### Calculated substitution energy and density of states near the Fermi level of point defects in crystals that contain tellurium

The table below lists the substitution energy and density of states near the Fermi level of 6 point defects in crystals that contain tellurium, as calculated with PBEsol in GPAW 26.7.0.

```json
[
  {"crystal": "Hg2TeS", "crystal structure": "R3m", "defect": "Sb-doped, cell of 28 atoms", "substitution energy (eV)": 0.83, "DOS within 0.4 eV of the Fermi level (states/eV per atom)": 0.2},
  {"crystal": "SnTe2", "crystal structure": "Pa-3", "defect": "Br-doped, cell of 24 atoms", "substitution energy (eV)": -1.22, "DOS within 0.4 eV of the Fermi level (states/eV per atom)": 0.3},
  {"crystal": "GeSb2Te2Se2", "crystal structure": "R-3m", "defect": "As-doped, cell of 28 atoms", "substitution energy (eV)": 0.67, "DOS within 0.4 eV of the Fermi level (states/eV per atom)": 0.3},
  {"crystal": "AlAgTe2", "crystal structure": "R-3m", "defect": "Bi-doped, cell of 28 atoms", "substitution energy (eV)": 1.11, "DOS within 0.4 eV of the Fermi level (states/eV per atom)": 0.4},
  {"crystal": "TiPtTe2Se2", "crystal structure": "–", "defect": "Sb-doped, sheet, cell of 24 atoms", "substitution energy (eV)": 0.70, "DOS within 0.4 eV of the Fermi level (states/eV per atom)": 0.4},
  {"crystal": "GeSb2Te4", "crystal structure": "R-3m", "defect": "Cd-doped, cell of 28 atoms", "substitution energy (eV)": -0.27, "DOS within 0.4 eV of the Fermi level (states/eV per atom)": 0.4}
]
```

No clear relation between density of states near the Fermi level and substitution energy is apparent in this table.

The defects are treated as neutral, and the energies are referenced to the pure elements as the source and sink of atoms.